## Results for point defects in crystals that contain caesium: defect formation energy, maximum gap near the Fermi level and maximum shift of a host atom

Below are defect formation energy, maximum gap near the Fermi level and maximum shift of a host atom for 11 point defects in crystals that contain caesium. All numbers come from our own PBE calculations in VASP.

<table>
<tr><th>crystal</th><th>crystal structure</th><th>defect</th><th>defect formation energy (eV)</th><th>max. gap near the Fermi level (eV)</th><th>max. shift of a host atom (Å)</th></tr>
<tr><td>CsClO4</td><td>F-43m</td><td>O vacancy, cell of 23 atoms</td><td>0.21</td><td>4.9</td><td>0.6</td></tr>
<tr><td>CsRbCl2O6</td><td>R3m</td><td>Cl vacancy (site 1 of 2), cell of 29 atoms</td><td>1.26</td><td>2.8</td><td>1.4</td></tr>
<tr><td>CsMnI3</td><td>P6_3/mmc</td><td>I vacancy, cell of 29 atoms</td><td>2.33</td><td>1.7</td><td>0.4</td></tr>
<tr><td>CsRbH2</td><td>R-3m</td><td>Cs vacancy, cell of 27 atoms</td><td>2.46</td><td>2.8</td><td>0.3</td></tr>
<tr><td>CsI</td><td>CsCl type</td><td>Cs interstitial, cell of 33 atoms</td><td>2.51</td><td>3.6</td><td>1.3</td></tr>
<tr><td>CsSb2S4</td><td>P-1</td><td>Sb vacancy (site 2 of 2), cell of 27 atoms</td><td>2.65</td><td>0.8</td><td>1.4</td></tr>
<tr><td>Cs2HgO2</td><td>I4/mmm</td><td>Cs vacancy, −2% biaxial strain in the (001) plane, cell of 24 atoms</td><td>2.87</td><td>2.2</td><td>0.3</td></tr>
<tr><td>Cs2TiGe3O9</td><td>P6_3/m</td><td>O vacancy (next to 2 Ge), cell of 29 atoms</td><td>3.62</td><td>2.4</td><td>0.3</td></tr>
<tr><td>CsLiBr2</td><td>P4/nmm</td><td>Li vacancy, cell of 31 atoms</td><td>3.77</td><td>4.3</td><td>0.3</td></tr>
<tr><td>CsRbK2I2Br2</td><td>I-4m2</td><td>K vacancy (next to 4 Br and 2 I), cell of 31 atoms</td><td>4.19</td><td>4.0</td><td>0.4</td></tr>
<tr><td>CsMgCl3</td><td>P6_3/mmc</td><td>Cl vacancy, cell of 29 atoms</td><td>4.27</td><td>3.5</td><td>0.1</td></tr>
</table>

The maximum gap near the Fermi level spans from 0.8 eV for the Sb vacancy in CsSb2S4 to 4.9 eV for the O vacancy in CsClO4. Comparing the maximum shift of a host atom with the maximum gap near the Fermi level across the table reveals no clear pattern.

Defect energies refer to neutral defects, with atoms exchanged with the pure elements.